For 10 crystals that contain gallium I calculated the band gaps with HSE06@PBE, using GPAW. The results are in the table. The structures were relaxed beforehand with r2SCAN, not with the method used here. I did not calculate the mean atomic mass. It is fixed by the formula of each crystal.

| crystal | structure | mean atomic mass (u) | band gap (eV) |
|---|---|---|---|
| Al3GaB2N6 | P3m1 | 21 | 5.0 |
| GaAl3N4 | Cm | 26 | 4.9 |
| Ga2O3 | Ia-3 | 37 | 4.1 |
| AlGa4P5 | Imm2 | 46 | 2.3 |
| Ba3GaPO7 | P6_3mc | 52 | 4.9 |
| Ga5AsP4 | Cm | 55 | 2.2 |
| AlGa4In3P8 | Pm | 56 | 1.8 |
| Al3Ga3SbAs5 | Cm | 66 | 1.3 |
| CaGa2Te4 | Cccm | 99 | 0.9 |
| Ga2PbTe4 | Cccm | 122 | 1.2 |

Al3GaB2N6 has the largest band gap in the table, 5.0 eV, and CaGa2Te4 has the smallest band gap, 0.9 eV. On the whole, the band gap is smaller where the mean atomic mass is higher. An exception is Ba3GaPO7: its mean atomic mass is higher than that of Ga2O3 (52 u against 37 u), yet its band gap is larger (4.9 eV against 4.1 eV).